The table lists lattice parameter a and density for 6 crystals of space group R-3, calculated with rigid-ion Morse in LAMMPS. Mean atomic mass follows directly from composition and needs no calculation.

| crystal | mean atomic mass (u) | a (Å) | density (g/cm³) |
|---|---|---|---|
| Li8ZrO6 | 16.2 | 5.5384 | 2.94 |
| MgSnO3 | 38.2 | 5.2816 | 5.54 |
| BaSnO3 | 60.8 | 5.6322 | 6.23 |
| Li8TiO6 | 13.3 | 5.4532 | 2.58 |
| SrSnO3 | 50.9 | 5.5675 | 5.69 |
| CaSnO3 | 41.4 | 5.4737 | 5.14 |

In most pairs of crystals, the one with the larger lattice parameter a also has the higher mean atomic mass. An exception: Li8ZrO6 has a larger lattice parameter a than MgSnO3 (5.5384 Å, 5.2816 Å), while its mean atomic mass of 16.2 u is lower than the 38.2 u of MgSnO3. Replacing one element by the next heavier one in its group raises lattice parameter a each time: MgSnO3 5.2816 Å, CaSnO3 5.4737 Å, SrSnO3 5.5675 Å, BaSnO3 5.6322 Å.